Table of maximum atomic spin moment, formation energy and volume per atom, crystals of space group I4/mcm

Calculations with PBE in VASP gave the maximum atomic spin moment, formation energy and volume per atom shown here. The set covers 12 crystals of space group I4/mcm. The mean atomic mass was not computed in these runs. It is set by the composition.

| crystal | max. spin moment of an atom (μB) | mean atomic mass (u) | formation energy (eV/atom) | volume per atom (Å³) |
|---|---|---|---|---|
| Ca5ZnNi2 | 0.00 | 47.9 | -0.160 | 26.5 |
| MgCoSn4 | 0.00 | 93.0 | -0.046 | 22.2 |
| Zr5CrSb2 | 0.00 | 94.0 | -0.473 | 21.5 |
| Y5Ni2Bi | 0.00 | 96.4 | -0.470 | 25.1 |
| LiGa4Ni | 0.00 | 57.4 | -0.241 | 15.6 |
| V4MnSi2Ge | 1.54 | 48.4 | -0.443 | 13.1 |
| MnFe4AsC2 | 1.85 | 47.2 | 0.206 | 9.9 |
| MnOs4PC2 | 2.12 | 108.9 | 0.373 | 12.4 |
| LaFe9Ge4 | 2.13 | 66.6 | -0.212 | 14.0 |
| SrFe9Ge4 | 2.15 | 62.9 | -0.130 | 14.1 |
| MnNi4PC2 | 2.50 | 43.1 | 0.112 | 9.6 |
| MnFe2GeB | 2.66 | 50.0 | -0.067 | 11.5 |

In most cases, where the maximum atomic spin moment is larger, the volume per atom is smaller. The trend fails for SrFe9Ge4 against MnFe4AsC2. Maximum atomic spin moment: 2.15 μB and 1.85 μB. Volume per atom: 14.1 Å³ and 9.9 Å³. The volume per atom of SrFe9Ge4 is larger despite the larger maximum atomic spin moment. Group 1: the 5 crystals that contain manganese, mean maximum atomic spin moment 2.13 μB. Group 2: all others, mean maximum atomic spin moment 0.61 μB.